## Computed mean nearest-neighbour distance, Young's modulus and elastic constant C44 in crystals that contain selenium

Using MACE with MACE-MPA-0, I calculated the mean nearest-neighbour distance, Young's modulus and elastic constant C44 of 13 crystals that contain selenium, as listed below.

| crystal | mean nearest-neighbour distance (Å) | Young's modulus (GPa) | C44 (GPa) |
|---|---|---|---|
| ZrSiSe (P4/nmm) | 2.7082 | 189.10 | 85 |
| Mg4Se3S (Pm-3m) | 2.7182 | 106.48 | 45 |
| Zn4SeS3 (P-43m) | 2.3823 | 77.70 | 44 |
| ScRhSe (half-Heusler) | 2.6468 | 89.52 | 39 |
| Ta4FeTe4Se4 (F-43m) | 2.5662 | 74.30 | 30 |
| SiSe2 (I-42d) | 2.3111 | 35.84 | 21 |
| Pt3P2Se2 (I2_13) | 2.3021 | 50.14 | 21 |
| ScTlTeSe (R3m) | 2.9508 | 50.67 | 21 |
| Zr2TiSe6 (P-3m1) | 2.6859 | 95.74 | 18 |
| Mg3Zn2CdSe6 (P31m) | 2.5484 | 49.59 | 16 |
| BeCd3Se2S2 (P3m1) | 2.4542 | 48.42 | 15 |
| MgCd3Se2S2 (P3m1) | 2.5941 | 40.73 | 13 |
| CaHgSeO (P3m1) | 2.4151 | 17.37 | 2 |

Of all the crystals in the table, ZrSiSe came out with the highest elastic constant C44, 85 GPa, while CaHgSeO came out with the lowest elastic constant C44, 2 GPa. Crystals with a higher elastic constant C44 mostly had a higher Young's modulus as well. One exception was Ta4FeTe4Se4: its elastic constant C44 was higher than that of Zr2TiSe6 (30 GPa against 18 GPa), yet its Young's modulus was lower (74.30 GPa against 95.74 GPa).